We calculated the minimum direct gap, effective electron mass, effective hole mass and mean nearest-neighbour distance of 14 crystals of space group Cm with r2SCAN+D3(BJ), using VASP. The results are given in the table.

```
crystal,minimum direct gap (eV),electron mass (mₑ),hole mass (mₑ),mean nearest-neighbour distance (Å)
Bi3SbTe6,0.6,0.1,0.157,3.06
BiSb5Te9,0.4,0.1,0.096,3.03
Bi6Te3Se4S2,1.2,0.2,0.438,2.89
Bi2As4Te8Se,0.5,0.1,0.209,2.83
In4TeSeS2,1.0,0.2,0.312,2.58
In8Se5S3,1.0,0.1,0.283,2.58
Ti2Sn3Se5S5,0.8,1.0,0.957,2.53
Hf2TiSe3S3,0.6,0.6,0.263,2.52
Ga2In2Se3S,1.1,0.1,0.284,2.51
W4Se7S,1.6,0.5,0.800,2.49
Mo4Se7S,1.5,0.6,0.878,2.48
Ga2In2SeS3,1.4,0.2,0.374,2.39
AlGaB2N4,4.5,0.7,0.678,1.66
GaB4As2N3,1.8,0.5,0.498,1.59
```

The effective hole mass tends to be larger in crystals whose effective electron mass is larger. An exception is Hf2TiSe3S3. Its effective electron mass is larger than that of Bi6Te3Se4S2 (0.6 mₑ against 0.2 mₑ), but its effective hole mass is smaller: 0.263 mₑ against 0.438 mₑ. Crystals that contain tellurium (5 of them) have a mean effective hole mass of 0.242 mₑ, compared with 0.557 mₑ for the others. Ti2Sn3Se5S5 has the largest effective hole mass, at 0.957 mₑ, and BiSb5Te9 the smallest, at 0.096 mₑ.